### Values of formation energy and maximum atomic spin moment for crystals that contain oxygen

Each of the 13 crystals that contain oxygen below is given with its formation energy and maximum atomic spin moment. These were calculated with PBE+U in VASP.

| crystal | formation energy (eV/atom) | max. spin moment of an atom (μB) |
|---|---|---|
| Li2CoAg4O4 (P4_2/nmc) | -0.84 | 2.7 |
| K2Ni4O7 (P-31m) | -1.09 | 2.0 |
| CoCO3 (R-3c) | -1.68 | 2.7 |
| Cr2TlO5 (Pmn2_1) | -1.68 | 2.1 |
| Li3Co4SbO8 (C2/m) | -1.75 | 2.7 |
| VNiMoO7 (P-1) | -1.78 | 1.8 |
| Cr3SbO7 (R3m) | -1.89 | 3.0 |
| MgCr3O7 (R-3) | -2.16 | 2.2 |
| VMn5Cr6O16 (P1) | -2.27 | 4.6 |
| Ba2MgCr3O9 (Fmm2) | -2.38 | 2.3 |
| Ba2MnGaO5 (Ima2) | -2.60 | 4.0 |
| Rb2Nb4Cr2O13 (C2/m) | -2.74 | 3.7 |
| Sr3ScVO6 (C2/c) | -3.22 | 1.8 |

Knowing the maximum atomic spin moment of a crystal here says little about its formation energy.